Crystals of space group P6_3/mmc that contain nickel: volume per atom, density and net spin moment per atom

The table lists volume per atom, density and net spin moment per atom for 6 crystals of space group P6_3/mmc that contain nickel. All values were calculated with r2SCAN in the unnamed plane-wave code.

```
crystal  volume per atom (Å³)  density (g/cm³)  net moment per atom (μB)
InNi3                  12.665              9.5                       0.2
NiAgO2                 11.313              7.3                       0.2
RbNiCl3                24.910              3.3                       0.4
CsNiCl3                26.885              3.7                       0.4
Ni                     10.548              9.2                       0.7
MnNiSn                 15.275              8.4                       1.3
```

At the top for volume per atom stands CsNiCl3, with 26.885 Å³. At the bottom stands Ni, with 10.548 Å³. Sort the rows by volume per atom, and the density mostly falls. InNi3 breaks the tendency. With 12.665 Å³, its volume per atom is larger than the 11.313 Å³ of NiAgO2. Its density of 9.5 g/cm³ is higher than the 7.3 g/cm³ of NiAgO2. Larger volume per atom, yet higher density: this holds for InNi3 compared with NiAgO2 because its atoms are heavier, 73 u against 50 u. Density is mass per atom over volume per atom.